This table contains elastic constant C12, Debye temperature and shear modulus of 6 crystals of space group P3_221. The values come from PBEsol calculations run in GPAW 26.7.0. The column for mean atomic mass is computed from the formula alone.

```json
[
  {"crystal": "SiS2", "C12 (GPa)": 29.10, "elastic Debye temperature (K)": 317.3, "mean atomic mass (u)": 30.74, "shear modulus (GPa)": 16.9},
  {"crystal": "Se", "C12 (GPa)": 10.83, "elastic Debye temperature (K)": 219.7, "mean atomic mass (u)": 78.97, "shear modulus (GPa)": 20.2},
  {"crystal": "SiSe2", "C12 (GPa)": 25.42, "elastic Debye temperature (K)": 185.9, "mean atomic mass (u)": 62.01, "shear modulus (GPa)": 11.0},
  {"crystal": "GeO2", "C12 (GPa)": 22.95, "elastic Debye temperature (K)": 321.6, "mean atomic mass (u)": 34.88, "shear modulus (GPa)": 23.0},
  {"crystal": "AlNO4", "C12 (GPa)": 49.77, "elastic Debye temperature (K)": 537.2, "mean atomic mass (u)": 17.50, "shear modulus (GPa)": 35.4},
  {"crystal": "HgTe", "C12 (GPa)": 17.09, "elastic Debye temperature (K)": 138.9, "mean atomic mass (u)": 164.09, "shear modulus (GPa)": 15.3}
]
```

The highest elastic constant C12 in the table belongs to AlNO4 (49.77 GPa), the lowest to Se (10.83 GPa). Crystals with a higher elastic constant C12 tend to have a lower mean atomic mass. Compared with GeO2, SiSe2 has a higher elastic constant C12 (25.42 GPa against 22.95 GPa) but a higher mean atomic mass (62.01 u against 34.88 u), contrary to the tendency.